Formation energy, elastic constant C12 and elastic constant C44 for a set of crystals of two elements

Below, 12 crystals of two elements are listed together with their formation energy, elastic constant C12 and elastic constant C44. All values were obtained from calculations with MACE-MPA-0 in MACE.

| crystal | formation energy (eV/atom) | C12 (GPa) | C44 (GPa) |
|---|---|---|---|
| Ge5Sn7 (P3m1) | 0.0546 | 35 | 12 |
| Mg2Co (P6_222) | 0.0348 | 51 | 17 |
| Zn3N2 (I4/mmm) | 0.2333 | 63 | 21 |
| CdCo (P6/mmm) | 0.3170 | 96 | 23 |
| MgNb2 (P6_3/mmc) | 0.3397 | 147 | 27 |
| TiPt (CsCl type) | −0.7921 | 163 | 52 |
| SrO (rock salt) | −2.8589 | 46 | 54 |
| ThAl3 (P6_3/mmc) | −0.4159 | 76 | 62 |
| RuO2 (rutile) | −1.1691 | 188 | 83 |
| Re3P (I-42m) | −0.0915 | 363 | 100 |
| AlPt3 (Cu3Au type) | −0.6977 | 196 | 116 |
| HfIr3 (Cu3Au type) | −0.7972 | 201 | 197 |

The elastic constant C12 ranges from 35 GPa for Ge5Sn7 to 363 GPa for Re3P. Crystals with a higher elastic constant C44 tend to have a higher elastic constant C12 as well. An exception is formed by SrO and CdCo: SrO has the higher elastic constant C44 (54 GPa against 23 GPa), yet its elastic constant C12 is lower (46 GPa against 96 GPa).